Calculated volume per atom and density of crystals that contain sulfur

For 18 crystals that contain sulfur, the table gives the volume per atom and density obtained from PBEsol calculations in VASP.

```
crystal	volume per atom (Å³)	density (g/cm³)
Hg4Te2SeS (R3m)	30.8	7.9
Tl2BiSbS4 (C2/m)	25.5	7.1
Cd2Hg2TeSe2S (Pm)	29.1	6.7
ZrHf3S8 (Pmmm)	19.3	6.3
Cd4SeS3 (Pm-3m)	20.5	6.3
YNbCS (R3m)	15.4	6.1
Sn3TeSe4S (Cm)	26.4	5.8
Zn3Cd5Se4S4 (Cm)	24.2	5.1
Cd3SeS2 (P3m1)	25.9	5.1
Ba3WS6 (Fm-3m)	28.0	4.7
ZnS (P6_422)	17.4	4.7
Be3CdSe2S2 (P3m1)	18.0	4.2
TaNbS5 (Cm)	24.7	4.2
Y2S3 (P-3m1)	22.6	4.0
Ba3Y2S6 (I4/mmm)	29.5	4.0
Li2ZnGeSe2S2 (Fmm2)	21.0	3.7
Ba2CuS3 (P-6)	33.9	3.5
BeS (wurtzite)	14.2	2.4
```

The highest density in the table belongs to Hg4Te2SeS (7.9 g/cm³), the lowest to BeS (2.4 g/cm³). In this table, the density and the volume per atom show no clear relation. To obtain the density, the mean atomic mass is divided by the volume per atom. For a mass in u and a volume in Å³, a factor of 1.6605 converts the result to g/cm³. Of the entries, 3 contain tellurium, and their mean density is 6.8 g/cm³, compared with 4.8 g/cm³ for the remaining crystals.